Below are the lattice parameter a, maximum zone-centre phonon frequency without LO shift and minimum optical phonon frequency of 15 crystals of space group P3m1 that contain tellurium. The calculations used PBEsol as implemented in VASP.

| crystal | a (Å) | max. phonon at Γ, no LO shift (cm⁻¹) | min. optical phonon at Γ (cm⁻¹) |
|---|---|---|---|
| Zn2Hg2TeS3 | 4.05 | 315.84 | 13.87 |
| Hg3Te2Se | 4.52 | 160.52 | 17.70 |
| Cd4TeSeS2 | 4.28 | 284.94 | 21.17 |
| Zn2HgTe2S | 4.23 | 264.24 | 21.53 |
| Zn3HgTe4 | 4.36 | 191.56 | 22.85 |
| MgZnCd2Te4 | 4.50 | 266.61 | 23.55 |
| Zn5CdTe5S | 4.25 | 306.27 | 23.83 |
| MgHgTe2 | 4.59 | 242.92 | 25.51 |
| Zn3CdTe2Se2 | 4.19 | 221.19 | 27.28 |
| MgZn5Te6 | 4.32 | 288.45 | 27.56 |
| Pb2TeSe | 5.29 | 121.05 | 28.57 |
| Mg3CdTeS3 | 4.17 | 372.08 | 33.10 |
| Zn6TeSe3S2 | 3.97 | 324.17 | 34.43 |
| LaYTe3 | 4.96 | 156.96 | 57.62 |
| YCuTe2 | 4.29 | 184.21 | 70.80 |

Mg3CdTeS3 has the highest maximum zone-centre phonon frequency without LO shift in the table, 372.08 cm⁻¹, and Pb2TeSe has the lowest maximum zone-centre phonon frequency without LO shift, 121.05 cm⁻¹. Crystals with a higher maximum zone-centre phonon frequency without LO shift mostly have a smaller lattice parameter a. MgZn5Te6 and Zn3CdTe2Se2 run counter to this tendency. The maximum zone-centre phonon frequency without LO shift of MgZn5Te6 (288.45 cm⁻¹) exceeds that of Zn3CdTe2Se2 (221.19 cm⁻¹), whereas the lattice parameter a of MgZn5Te6 (4.32 Å) is larger than that of Zn3CdTe2Se2 (4.19 Å). MgZnCd2Te4 is another exception: it has the higher maximum zone-centre phonon frequency without LO shift (266.61 cm⁻¹ against 184.21 cm⁻¹ for YCuTe2), yet its lattice parameter a is larger (4.50 Å against 4.29 Å). The mean maximum zone-centre phonon frequency without LO shift is 311.26 cm⁻¹ among the 6 crystals that contain sulfur and 203.72 cm⁻¹ among the rest.